Calculated values for crystals of space group P3m1 that contain tin: transverse speed of sound, density and Young's modulus

The table that follows gives calculated values of transverse speed of sound, density and Young's modulus for 10 crystals of space group P3m1 that contain tin. All calculations were run in tblite 0.8.0 with GFN1-xTB.

```json
[
  {"crystal": "Ge5Sn7", "transverse speed of sound (km/s)": 1.532, "density (g/cm³)": 5.576, "Young's modulus (GPa)": 36.5},
  {"crystal": "SiGe2Sn3", "transverse speed of sound (km/s)": 2.039, "density (g/cm³)": 5.230, "Young's modulus (GPa)": 59.8},
  {"crystal": "SiGe3Sn2", "transverse speed of sound (km/s)": 1.888, "density (g/cm³)": 5.075, "Young's modulus (GPa)": 49.4},
  {"crystal": "SiSn2", "transverse speed of sound (km/s)": 1.930, "density (g/cm³)": 4.938, "Young's modulus (GPa)": 50.3},
  {"crystal": "Si7Ge2Sn7", "transverse speed of sound (km/s)": 1.954, "density (g/cm³)": 4.528, "Young's modulus (GPa)": 46.9},
  {"crystal": "Si3Ge3Sn2", "transverse speed of sound (km/s)": 2.003, "density (g/cm³)": 4.460, "Young's modulus (GPa)": 49.2},
  {"crystal": "Si5Ge4Sn3", "transverse speed of sound (km/s)": 2.568, "density (g/cm³)": 4.301, "Young's modulus (GPa)": 74.1},
  {"crystal": "Si5Ge6Sn", "transverse speed of sound (km/s)": 2.886, "density (g/cm³)": 4.032, "Young's modulus (GPa)": 86.6},
  {"crystal": "Si2Sn", "transverse speed of sound (km/s)": 2.806, "density (g/cm³)": 3.843, "Young's modulus (GPa)": 78.9},
  {"crystal": "Si7SnC8", "transverse speed of sound (km/s)": 5.830, "density (g/cm³)": 3.705, "Young's modulus (GPa)": 312.6}
]
```

- Where the transverse speed of sound is higher, the Young's modulus is usually higher too.
- The tendency is not without exceptions. Thus Si7Ge2Sn7 has a higher transverse speed of sound than SiGe3Sn2 (1.954 km/s against 1.888 km/s), yet its Young's modulus is lower: 46.9 GPa compared with 49.4 GPa.
- Splitting the table, one finds a mean transverse speed of sound of 2.124 km/s among the 7 crystals that contain germanium and of 3.522 km/s among the others.